Table of mean nearest-neighbour distance, maximum zone-centre phonon frequency without LO shift, density and elastic constant C11 for crystals with the zinc-blende structure

We calculated the mean nearest-neighbour distance, maximum zone-centre phonon frequency without LO shift, density and elastic constant C11 of 17 crystals with the zinc-blende structure with r2SCAN, using VASP 6.6.1, and list them in the following table.

| crystal | mean nearest-neighbour distance (Å) | max. phonon at Γ, no LO shift (cm⁻¹) | density (g/cm³) | C11 (GPa) |
|---|---|---|---|---|
| BAs | 2.07 | 699 | 5.2 | 290.39 |
| SnC | 2.19 | 567 | 6.7 | 217.26 |
| BSb | 2.28 | 602 | 6.1 | 198.06 |
| InN | 2.17 | 457 | 6.8 | 177.24 |
| MgO | 1.97 | 516 | 2.8 | 158.35 |
| GaP | 2.36 | 362 | 4.1 | 141.04 |
| TaGe | 2.52 | 245 | 8.5 | 111.22 |
| HgO | 2.27 | 189 | 10.0 | 98.93 |
| GeSn | 2.65 | 238 | 5.5 | 90.18 |
| AlSb | 2.68 | 316 | 4.2 | 86.14 |
| MgS | 2.45 | 339 | 2.1 | 76.56 |
| CdS | 2.55 | 229 | 4.7 | 73.37 |
| MnSe | 2.57 | 208 | 4.3 | 68.75 |
| CuCl | 2.32 | 156 | 4.3 | 63.51 |
| HgSe | 2.68 | 116 | 7.8 | 59.46 |
| GaGe | 2.47 | 198 | 5.1 | 56.97 |
| InGe | 2.66 | 169 | 5.4 | 43.75 |

The highest elastic constant C11 in the table belongs to BAs (290.39 GPa), the lowest elastic constant C11 to InGe (43.75 GPa). In most cases, the higher the maximum zone-centre phonon frequency without LO shift, the higher the elastic constant C11. Exceptions exist. One is MgS, whose maximum zone-centre phonon frequency without LO shift of 339 cm⁻¹ is higher than the 189 cm⁻¹ of HgO, while its elastic constant C11 of 76.56 GPa is lower than the 98.93 GPa of HgO. A further departure occurs for GaGe and CuCl: although GaGe has a higher maximum zone-centre phonon frequency without LO shift (198 cm⁻¹ versus 156 cm⁻¹), its elastic constant C11 (56.97 GPa) is lower than that of CuCl (63.51 GPa).